Calculations with PBE, run in GPAW 26.7.0 with local orbitals, supplied the band gaps of the 12 crystals of space group Imm2 collected in the table below. The crystal structures used here had previously been brought to equilibrium with r2SCAN. Unlike the other columns, the mean atomic mass needs no calculation of this kind, since it comes straight from the formula.

```
crystal     mean atomic mass (u)  band gap (eV)
SnPb2Te2Se                   145           0.29
GaIn4Sb5                     114           0.00
AlIn4Sb5                     110           0.00
AlIn2SbAs2                    88           0.00
Ga3Sb2As                      88           0.00
ZnCd4Se2S3                    77           0.76
Si2Ge3Sn                      65           0.35
MgZn2Se3                      65           1.68
SiGe3                         61           0.21
GaB2As3                       53           0.60
Mg4ZnSe2S3                    42           2.45
Si7Ge3                        41           0.57
```

There is a general trend linking the two properties. Crystals whose mean atomic mass is higher mostly have a band gap that is smaller. The comparison between SnPb2Te2Se and AlIn2SbAs2 breaks the pattern. The mean atomic mass is 145 u for SnPb2Te2Se and 88 u for AlIn2SbAs2, but the band gap of SnPb2Te2Se, 0.29 eV, is larger than the 0.00 eV found for AlIn2SbAs2. Averaged over the 3 crystals that contain zinc, the band gap comes to 1.63 eV. The remaining crystals average 0.22 eV.

Band gaps from PBE generally fall below the measured gaps.